Crystals that contain thallium: density, mean nearest-neighbour distance and maximum zone-centre phonon frequency without LO shift

For 15 crystals that contain thallium I computed the density, mean nearest-neighbour distance and maximum zone-centre phonon frequency without LO shift using LDA as implemented in SIESTA. The values are collected below. Unlike the other columns, the mean atomic mass needs no calculation, since the formula fixes it.

```
crystal                    mean atomic mass (u)  density (g/cm³)  mean nearest-neighbour distance (Å)  max. phonon at Γ, no LO shift (cm⁻¹)
InTlI2 (P4/mmm)                           143.2            7.031                                 3.53                                    89
NaTlI2 (P4/mmm)                           120.3            6.212                                 3.44                                   118
LiTlI2 (P4/mmm)                           116.3            6.307                                 3.37                                   168
TlAgI2 (P4/mmm)                           141.5            8.069                                 3.30                                   115
TlBiTe2 (R-3m)                            167.1            8.366                                 3.18                                   113
TlBiSe2 (R-3m)                            142.8            8.303                                 3.01                                   148
TlBiS2 (R-3m)                             119.4            7.705                                 2.90                                   242
Zr3Tl (Pm-3n)                             119.5            9.316                                 2.85                                   248
GaTlTe2 (I4/mcm)                          132.3            7.596                                 2.83                                   226
AlTlSb2 (P-4m2)                           118.7            6.121                                 2.72                                   298
TlCuTe2 (I-42d)                           130.8            7.146                                 2.63                                   201
InTlP2 (R3m)                               95.3            6.085                                 2.55                                   322
TlCuSe2 (I-42d)                           106.5            7.052                                 2.46                                   226
ZnTlF3 (cubic perovskite)                  65.4            8.194                                 2.19                                   414
TlBAsP (R3m)                               80.3            6.817                                 2.15                                   724
```

Of all entries, TlBAsP comes out with the highest maximum zone-centre phonon frequency without LO shift (724 cm⁻¹), while InTlI2 has the lowest (89 cm⁻¹). Crystals with a higher maximum zone-centre phonon frequency without LO shift mostly have a lower mean atomic mass, though not without exceptions. An exception I find is Zr3Tl, whose maximum zone-centre phonon frequency without LO shift (248 cm⁻¹) is higher than that of LiTlI2 (168 cm⁻¹) while its mean atomic mass (119.5 u) is higher than that of LiTlI2 (116.3 u). Another case that does not fit is GaTlTe2 compared with NaTlI2. The maximum zone-centre phonon frequency without LO shift of GaTlTe2 is higher (226 cm⁻¹ for GaTlTe2, 118 cm⁻¹ for NaTlI2), while its mean atomic mass is higher (132.3 u for GaTlTe2, 120.3 u for NaTlI2). I find the maximum zone-centre phonon frequency without LO shift decreasing at every step of the series TlBiS2 242 cm⁻¹, TlBiSe2 148 cm⁻¹, TlBiTe2 113 cm⁻¹.